Point defects in crystals that contain zirconium and their outward shift of the neighbours, density of states near the Fermi level and maximum shift of a host atom

For 15 point defects in crystals that contain zirconium we compute the outward shift of the neighbours, density of states near the Fermi level and maximum shift of a host atom with PBEsol, using VASP, and collect the results in the table below.

```
crystal     crystal structure                                             defect  mean outward shift of neighbours (Å)  DOS within 0.4 eV of the Fermi level (states/eV per atom)  max. shift of a host atom (Å)
ScZr2InN4                 R3m  In-on-Zr antisite (site 1 of 2), cell of 32 atoms                                   0.0                                                      0.179                          0.037
Zr2CN                  P4/nmm                  C-on-N antisite, cell of 32 atoms                                   0.0                                                      0.203                          0.024
ZrHfN2                  P-6m2                       Hf vacancy, cell of 35 atoms                                   0.1                                                      0.263                          0.113
Zr3CN2                  P-3m1                  C-on-N antisite, cell of 24 atoms                                   0.0                                                      0.276                          0.019
Zr3MoC4                  R-3m         C vacancy (next to 6 Zr), cell of 31 atoms                                   0.1                                                      0.292                          0.149
Zr3Hf2TiN6               P3m1                       Ti vacancy, cell of 47 atoms                                   0.1                                                      0.295                          0.102
ZrTi4N5                  C2/m         Ti vacancy (site 2 of 2), cell of 29 atoms                                   0.1                                                      0.330                          0.122
ZrTiN2                   R-3m                       Zr vacancy, cell of 31 atoms                                   0.1                                                      0.331                          0.094
ZrCuSi2                P4/nmm                Zr-on-Cu antisite, cell of 32 atoms                                   0.1                                                      0.351                          0.234
ZrHfTiN3                 I4mm                Hf-on-Ti antisite, cell of 30 atoms                                   0.0                                                      0.352                          0.051
Sr2ZrRuO6                I4/m          O vacancy (6-fold site), cell of 29 atoms                                   0.0                                                      0.353                          0.120
Zr2AlN               P6_3/mmc                       Al vacancy, cell of 31 atoms                                   0.0                                                      0.469                          0.068
Zr3Fe4Sb2               P-62m  Zr-on-Fe antisite (9-fold site), cell of 27 atoms                                   0.2                                                      0.895                          0.311
Zr3Hf                   P-6m2                       Hf vacancy, cell of 35 atoms                                   0.0                                                      1.071                          0.034
Zr6AlSn                  Pm-3                Zr-on-Sn antisite, cell of 32 atoms                                   0.0                                                      1.136                          0.051
```

Among these crystals, the Zr-on-Sn antisite in Zr6AlSn has the highest density of states near the Fermi level, 1.136 states/eV per atom, and the In-on-Zr antisite in ScZr2InN4 the lowest, 0.179 states/eV per atom. The data reveal no systematic link between the maximum shift of a host atom and the density of states near the Fermi level. The mean density of states near the Fermi level is 0.300 states/eV per atom among the 9 crystals that contain nitrogen and 0.683 states/eV per atom among the others.